Table of maximum zone-centre phonon frequency without LO shift and volume per atom for crystals that contain niobium

The table below gives the maximum zone-centre phonon frequency without LO shift and volume per atom of 14 crystals that contain niobium, calculated with SevenNet-0 in SevenNet.

| crystal | structure | max. phonon at Γ, no LO shift (cm⁻¹) | volume per atom (Å³) |
|---|---|---|---|
| Ti2NbN3 | C2/m | 552.60 | 10.1 |
| NbRuO4 | Cmmm | 617.59 | 11.6 |
| Na2NbSbO6 | R-3 | 818.70 | 12.2 |
| ScNbO4 | Cmmm | 743.18 | 12.3 |
| LiNbSO2 | Cc | 862.69 | 14.0 |
| ZrNbSn2O6 | P4/mmm | 634.02 | 14.3 |
| NbPb2O4 | I4/mmm | 431.51 | 15.6 |
| NbAl3 | I4/mmm | 311.91 | 16.1 |
| Ba3CaNb2O9 | P6_3/mmc | 804.81 | 16.3 |
| NbWMo2 | Heusler | 154.10 | 16.5 |
| TaNbW2 | P2/m | 197.27 | 17.1 |
| ZrNb7 | P2/m | 149.11 | 18.8 |
| YNbPt2 | Amm2 | 161.32 | 19.6 |
| NaLiNb2S6 | R32 | 390.27 | 21.0 |

On the whole, a larger volume per atom goes with a lower maximum zone-centre phonon frequency without LO shift. The tendency does not hold for LiNbSO2 and Ti2NbN3. Here the crystal with the larger volume per atom, LiNbSO2 (14.0 Å³ against 10.1 Å³), has the higher maximum zone-centre phonon frequency without LO shift (862.69 cm⁻¹ against 552.60 cm⁻¹). The volume per atom ranges from 10.1 Å³ for Ti2NbN3 to 21.0 Å³ for NaLiNb2S6.